Band gaps for a set of crystals of space group Cm that contain selenium

For 7 crystals of space group Cm that contain selenium, the following table gives the band gaps as calculated with WC in FLEUR. We use crystal structures that were relaxed beforehand with r2SCAN. Unlike the other values, the mean atomic mass follows from the formula and requires no calculation.

| crystal | band gap (eV) | mean atomic mass (u) |
|---|---|---|
| Ge6Te5Se | 0.43 | 96.1 |
| Zn2SeS | 1.50 | 60.4 |
| Zn4TeSeS2 | 0.81 | 66.5 |
| ZnHgSe2 | 0.00 | 106.0 |
| Hg2SeS | 0.00 | 128.1 |
| Mg2Cd2Te3Se | 1.13 | 91.9 |
| Cd2SeS | 0.66 | 84.0 |

Crystals with a higher mean atomic mass tend to have a smaller band gap, though the relation is not strict. Mg2Cd2Te3Se and Zn4TeSeS2 go against this tendency: Mg2Cd2Te3Se has the higher mean atomic mass (91.9 u against 66.5 u), yet its band gap is larger (1.13 eV against 0.81 eV). Along the series Zn2SeS 1.50 eV, Cd2SeS 0.66 eV, Hg2SeS 0.00 eV, in which a single element descends its group, each step lowers the band gap.